# Mean nearest-neighbour distance and surface energy for films that contain chlorine

We calculated the mean nearest-neighbour distance and surface energy for 12 films that contain chlorine with MACE-MPA-0 in MACE, and the results are listed below.

```
crystal          crystal structure    film  mean nearest-neighbour distance (Å)  surface energy (J/m²)
Cs2PbCl6(110)                Fm-3m  11.5 Å                                2.834                  0.060
ThCl4(110)                I4_1/amd  17.9 Å                                2.719                  0.163
Li2BrCl(110)                P4/mmm  21.4 Å                                2.589                  0.117
Ba2PCl(11-20)                 R-3m   6.9 Å                                3.101                  0.603
FeCl2(100)                  rutile   8.9 Å                                2.426                 -0.006
Cs4TlCl5(110)                   I4  22.7 Å                                3.307                  0.205
LiInAsCl(11-20)                R3m   6.3 Å                                2.474                  0.433
Li5NCl2(11-20)                R-3m   7.2 Å                                2.119                  0.498
K2PtCl6(111)                 Fm-3m   5.8 Å                                2.567                  0.071
Cs3ClO(010)                   Pnma   9.0 Å                                2.804                  0.127
CuCl(10-10)               wurtzite   6.6 Å                                2.277                  0.010
YClO(100)                   P4/nmm   7.8 Å                                2.414                  0.674
```

The surface energy runs from -0.006 J/m² for FeCl2(100) up to 0.674 J/m² for YClO(100). Knowing the mean nearest-neighbour distance of a crystal here does not tell you much about its surface energy. FeCl2(100) and YClO(100) are close in mean nearest-neighbour distance, 2.426 Å against 2.414 Å, yet they differ clearly in surface energy, -0.006 J/m² against 0.674 J/m².